**Calculated formation energy, band gap and minimum optical phonon frequency of crystals that contain magnesium**

The table covers 11 crystals that contain magnesium. Its columns give the formation energy, band gap and minimum optical phonon frequency, as calculated with PBEsol in VASP.

| crystal | structure | formation energy (eV/atom) | band gap (eV) | min. optical phonon at Γ (cm⁻¹) |
|---|---|---|---|---|
| MgTiAl2O6 | R-3 | -3.01 | 3.2 | 185 |
| MgAl2 | CdI2 type | 0.02 | 0.0 | 128 |
| La3MgO | Pm-3m | -1.26 | 0.0 | 77 |
| K2MgC2O6 | R-3m | -1.99 | 4.0 | 71 |
| Mg4AlSb | R-3m | -0.09 | 0.0 | 65 |
| Mg2InAgS4 | I-42m | -0.92 | 1.6 | 57 |
| MgIn2Sb | Cm | -0.07 | 0.0 | 48 |
| MgHg3O4 | Pmmm | -0.80 | 0.0 | -50 |
| MgZnAsF | P3m1 | -1.09 | 0.5 | -119 |
| RbNaMgF4 | P4/mmm | -2.89 | 5.0 | -142 |
| MgPdO2 | R-3m | -1.26 | 0.0 | -142 |

Knowing the minimum optical phonon frequency of a crystal in this table says little about its formation energy. The 3 crystals that contain aluminium have a mean minimum optical phonon frequency of 126 cm⁻¹. The others have a mean of -25 cm⁻¹. With PBEsol, calculated band gaps usually fall below measured values. The table lists imaginary phonon frequencies as negative numbers. A structure with such a frequency is not stable in the form shown.